# Films with (11-20) faces: minimum direct gap, electron affinity and ionisation energy

This table presents the minimum direct gap, electron affinity and ionisation energy of 8 films with (11-20) faces. The values were computed with optB86b-vdW using VASP. All calculations start from geometries that had been relaxed with r2SCAN.

```
crystal            crystal structure             film  minimum direct gap (eV)  electron affinity (eV)  ionisation energy (eV)
KClO3(11-20)                     R3m           17.1 Å                      5.2                   1.542                     6.6
ZnHgS2(11-20)                    R3m            7.9 Å                      1.4                   4.655                     6.0
InBP2(11-20)                     R3m            7.3 Å                      0.8                   4.535                     5.2
AlGaPN(11-20)                   P3m1            8.7 Å                      0.7                   4.416                     5.1
SiGeSn(11-20)                   P3m1  4.2 Å, H-capped                      2.0                   3.192                     5.0
GeSn2Te2Se(11-20)               P3m1            6.4 Å                      0.8                   4.319                     4.9
ScGaN2(11-20)                   P3m1           10.1 Å                      1.8                   2.708                     4.5
CaGaGeH(11-20)                  P3m1            4.2 Å                      1.1                   3.614                     4.2
```

A larger minimum direct gap is usually accompanied by a smaller electron affinity in this table. An exception is ZnHgS2(11-20) compared with GeSn2Te2Se(11-20). Its minimum direct gap is larger: 1.4 eV versus 0.8 eV. Its electron affinity is larger: 4.655 eV versus 4.319 eV. Of all the entries, KClO3(11-20) shows the largest minimum direct gap (5.2 eV) and AlGaPN(11-20) the smallest (0.7 eV).